The table below lists 10 crystals of space group R3m together with their volume per atom, density and formation energy, all of which were calculated with vdW-DF-C09 in SIESTA 5.4.2.

```
crystal      volume per atom (Å³)  density (g/cm³)  formation energy (eV/atom)
Ga8SbAs2P5                   22.3              4.6                       -0.30
SiPbP2                       26.0              4.8                        0.11
CoNiRu2Si8                   14.1              5.4                       -0.35
GaInSbAs                     29.3              5.4                       -0.08
GaIn4Sb2As3                  30.4              5.4                       -0.11
CoPdRu2Si8                   14.7              5.6                       -0.30
Zr5AlSiC3                    15.8              5.7                       -0.89
InSbTe2Se                    29.8              6.4                       -0.27
CoPtRu2Si8                   14.8              6.4                       -0.35
BiSbTe2Se                    31.5              7.0                       -0.26
```

- Of all the crystals in the table, BiSbTe2Se has the largest volume per atom, at 31.5 Å³, whereas CoNiRu2Si8 has the smallest volume per atom, at 14.1 Å³.
- A general trend links the two properties, in that a higher formation energy usually comes with a larger volume per atom.
- Compare SiPbP2 with BiSbTe2Se: SiPbP2 has the higher formation energy, 0.11 eV/atom against -0.26 eV/atom, while its volume per atom of 26.0 Å³ is smaller than the 31.5 Å³ of BiSbTe2Se.
- A clear group trend appears in CoNiRu2Si8 14.1 Å³, CoPdRu2Si8 14.7 Å³, CoPtRu2Si8 14.8 Å³: as one element is exchanged for its heavier neighbour in the same group, the volume per atom grows at every step.